# Results for crystals with the cubic perovskite structure that contain fluorine: static permittivity, lattice thermal conductivity at 300 K and longitudinal speed of sound

The table below lists the static permittivity, lattice thermal conductivity at 300 K and longitudinal speed of sound of 8 crystals with the cubic perovskite structure that contain fluorine, which I calculated with PBEsol in VASP.

| crystal | static relative permittivity | lattice thermal conductivity at 300 K (W/(m K)) | longitudinal speed of sound (km/s) |
|---|---|---|---|
| ZnTlF3 | 22 | 1.8 | 4.06 |
| BaLiF3 | 15 | 2.8 | 5.15 |
| CsCdF3 | 10 | 1.5 | 4.19 |
| CsCaF3 | 10 | 2.4 | 4.71 |
| RbZnF3 | 8 | 3.0 | 5.13 |
| CsMgF3 | 7 | 3.6 | 5.09 |
| KMgF3 | 7 | 6.1 | 6.62 |
| RbMgF3 | 6 | 5.0 | 5.72 |

In general, the lattice thermal conductivity at 300 K is higher where the longitudinal speed of sound is higher, though not in every case. The tendency does not hold for BaLiF3 and CsMgF3. The longitudinal speed of sound of BaLiF3 is higher (5.15 km/s, against 5.09 km/s for CsMgF3). Its lattice thermal conductivity at 300 K is lower (2.8 W/(m K), against 3.6 W/(m K)). The longitudinal speed of sound falls steadily as one element is replaced by the next heavier member of its group (KMgF3 6.62 km/s, RbMgF3 5.72 km/s, CsMgF3 5.09 km/s). Of the crystals in the table, 3 contain magnesium. Their mean longitudinal speed of sound is 5.81 km/s, while that of the others is 4.65 km/s. KMgF3 has the highest longitudinal speed of sound in the table, at 6.62 km/s, while the lowest longitudinal speed of sound, 4.06 km/s, belongs to ZnTlF3.